This table reports calculated work function, surface energy and density of states near the Fermi level for 9 films with (110) faces. The calculations used PBE in GPAW.

\begin{tabular}{lrrrrr}
\hline
crystal & crystal structure & film & work function (eV) & surface energy (J/m²) & DOS within 0.2 eV of the Fermi level (states/eV per atom) \\
\hline
Fe2CoNi(110) & P4/mmm & 7.2 Å & 4.6 & 2.37 & 1.2 \\
BeCo(110) & CsCl type & 7.3 Å & 5.0 & 2.71 & 1.0 \\
LaMgAlAu(110) & F-43m & 7.6 Å & 3.5 & 0.81 & 0.8 \\
TiNb2CN2(110) & I4mm & 8.8 Å & 3.2 & 1.27 & 0.5 \\
ZnNi(110) & P4/mmm & 11.5 Å & 4.5 & 1.62 & 0.4 \\
NiIrSi2(110) & Pmc2\_1 & 8.7 Å & 4.6 & 1.57 & 0.4 \\
Ta3NbC4(110) & P4/mmm & 9.0 Å & 3.6 & 1.55 & 0.4 \\
Al2Cu(110) & antifluorite & 16.4 Å & 4.5 & 1.24 & 0.3 \\
LiAg2Ge(110) & Heusler & 11.4 Å & 4.2 & 0.65 & 0.2 \\
\hline
\end{tabular}

With 5.0 eV, BeCo(110) shows the largest work function of the crystals listed, whereas TiNb2CN2(110) shows the smallest work function, 3.2 eV. A higher surface energy generally goes with a larger work function in this set. TiNb2CN2(110) and LiAg2Ge(110) depart from this tendency. TiNb2CN2(110) has the higher surface energy (1.27 J/m² against 0.65 J/m²), yet its work function (3.2 eV) is smaller than that of LiAg2Ge(110) (4.2 eV). Although the surface energy of NiIrSi2(110) (1.57 J/m²) is close to that of Ta3NbC4(110) (1.55 J/m²), the work function is 4.6 eV for NiIrSi2(110) and 3.6 eV for Ta3NbC4(110). Separating the 3 crystals that contain nickel from the others gives mean work function values of 4.6 eV and 4.0 eV, respectively.